**Computed minimum direct gap and formation energy of selected crystals of space group Cm**

This table holds calculated minimum direct gap and formation energy for 16 crystals of space group Cm. The calculations were done in SIESTA 5.4.2 at the PBEsol level. One column, the mean atomic mass, comes from the formula rather than from the calculations.

```
crystal      mean atomic mass (u)  minimum direct gap (eV)  formation energy (eV/atom)
Ge3Te2S                        84                    0.450                       -0.17
Ge4Sn4Te7Se                   109                    0.287                       -0.23
Ge2Sn2Te3Se                   106                    0.388                       -0.24
SiGe3Sn2N8                     43                    0.844                       -0.26
Al4GaAs5                       55                    1.558                       -0.43
Zn4Te2SeS                      78                    0.448                       -0.44
Cd6Te3SeS2                    100                    0.541                       -0.44
SnSeS                          77                    0.361                       -0.46
Al3Ga3As2N4                    41                    1.979                       -0.78
AlB3PN3                        17                    0.924                       -0.83
Al3Ga3P2N4                     34                    2.479                       -0.85
YAlGaN3                        38                    2.392                       -1.38
YScGaN3                        41                    2.547                       -1.50
YSc5GaN7                       34                    0.914                       -2.00
Na3TaNb2O9                     39                    2.252                       -2.75
YSc2GaSiO8                     31                    3.433                       -3.08
```

Of the crystals in the table, YSc2GaSiO8 has the largest minimum direct gap (3.433 eV) and Ge4Sn4Te7Se the smallest (0.287 eV). In most cases, the crystals with a larger minimum direct gap are those with a lower mean atomic mass. The tendency does not hold for YScGaN3 and AlB3PN3. With 2.547 eV against 0.924 eV, YScGaN3 has the larger minimum direct gap, but with 41 u against 17 u, its mean atomic mass is higher. If we separate the 7 crystals that contain gallium from the rest, their mean minimum direct gap is 2.186 eV, against 0.722 eV for the rest.